Crystals of space group I-4m2: elastic constant C13, bulk modulus and elastic constant C33

The table lists the elastic constant C13, bulk modulus and elastic constant C33 of 17 crystals of space group I-4m2. The values were calculated with PET-MAD-S 1.6 in UPET.

```
crystal,C13 (GPa),bulk modulus (GPa),C33 (GPa)
Au4BrN,79.75,92.44,128.79
AlIn4As3P2,49.83,62.33,88.02
WMoC,179.87,297.46,467.14
Si3GeSn2,47.73,64.25,98.06
Al5As2P3,54.27,73.94,113.50
In2CuPS2,56.60,68.17,83.54
Si5Ge2C3,109.57,143.17,269.05
InB2Sb2As,27.31,49.84,71.90
MgHg4Se5,41.82,46.25,53.94
In3SbAs2,41.27,51.01,71.33
Si3Ge5Pb2,44.68,61.28,90.52
AlGa2Sb2N,55.99,68.38,100.29
Ga2InB2N5,165.69,231.33,439.50
CaMgNF,44.61,88.02,120.82
Zn5TeSe2S2,50.00,62.86,85.25
Al5In2As7,48.58,64.64,96.72
AlGa4P5,56.73,78.44,122.73
```

The elastic constant C13 and the bulk modulus tend to rise together. A higher elastic constant C13 usually goes with a higher bulk modulus. The tendency does not hold for Zn5TeSe2S2 and CaMgNF. The elastic constant C13 of Zn5TeSe2S2 is higher: 50.00 GPa against 44.61 GPa. But its bulk modulus is lower: 62.86 GPa against 88.02 GPa.